**Crystals of space group R3m that contain fluorine: band gaps**

Here you will find calculated values of the band gaps for 11 crystals of space group R3m that contain fluorine. The calculations were done with r2SCAN in VASP. Before these calculations, all structures were relaxed with a different method, PBE. Unlike the other columns, the mean atomic mass was not calculated but taken from the formula of each crystal.

```
crystal      band gap (eV)  mean atomic mass (u)
Hg2AsF               0.000                123.78
BaZrO2F2             4.579                 49.76
BaCeO2F2             2.119                 57.91
Cs2Tl2Cl3F3          2.549                 83.79
Hg2NF                0.000                108.55
LuAgPF               0.646                 83.20
HfPbO2F2             3.824                 75.95
LuAuPF               0.000                105.48
Mg2AsF               1.605                 35.63
CsLaNF               1.692                 76.21
Cs2Ga2Cl3F3          3.526                 56.86
```

There is a tendency, with some exceptions, for the band gap to be smaller in crystals where the mean atomic mass is higher. Compare HfPbO2F2 with Mg2AsF. Although HfPbO2F2 has the higher mean atomic mass (75.95 u, against 35.63 u for Mg2AsF), its band gap of 3.824 eV is larger than the 1.605 eV of Mg2AsF.

With a mean atomic mass of 75.95 u for HfPbO2F2 and 76.21 u for CsLaNF, the two are close in this respect. Their band gap, however, differs clearly, at 3.824 eV against 1.692 eV. The 3 crystals that contain oxygen have a mean band gap of 3.507 eV, and the others one of 1.252 eV.